Films that contain molybdenum and their calculated work function, surface energy and density of states near the Fermi level

Calculated values of the work function, surface energy and density of states near the Fermi level are reported here for 10 films that contain molybdenum. All calculations used PBEsol as implemented in VASP.

| crystal | crystal structure | film | work function (eV) | surface energy (J/m²) | DOS within 0.2 eV of the Fermi level (states/eV per atom) |
|---|---|---|---|---|---|
| NaMoO2(11-20) | R-3m | 4.2 Å | 2.458 | 1.381 | 0.6 |
| WMo5(100) | P2/m | 5.4 Å | 4.066 | 3.448 | 1.2 |
| TiMoC2(11-20) | P-6m2 | 3.6 Å | 4.085 | 2.261 | 0.7 |
| TaMoC2(100) | Imm2 | 7.4 Å | 4.128 | 3.224 | 0.7 |
| WMoN(11-20) | R3m | 5.7 Å | 4.199 | 3.015 | 0.7 |
| NbWMoSi6(100) | Fmm2 | 9.1 Å | 4.200 | 2.391 | 0.6 |
| TiAl4Mo(001) | C2/m | 18.1 Å | 4.257 | 1.856 | 0.5 |
| WMoN2(10-10) | P-3m1 | 9.8 Å | 4.516 | 2.252 | 0.5 |
| Ti2TaMo3(010) | Cmmm | 6.9 Å | 4.745 | 2.560 | 1.2 |
| WMo(010) | Imma | 8.9 Å | 4.777 | 3.346 | 0.8 |

Among the crystals listed, WMo5(100) has the highest surface energy (3.448 J/m²) and NaMoO2(11-20) the lowest (1.381 J/m²). As a rule, though not without exception, the crystals with a higher surface energy also show a higher density of states near the Fermi level. The tendency does not hold for TaMoC2(100) and Ti2TaMo3(010). Although TaMoC2(100) has a higher surface energy (3.224 J/m², against 2.560 J/m² for Ti2TaMo3(010)), its density of states near the Fermi level of 0.7 states/eV per atom is lower than the 1.2 states/eV per atom of Ti2TaMo3(010). For the 5 crystals that contain tungsten, the surface energy averages 2.890 J/m². The remaining crystals average 2.256 J/m².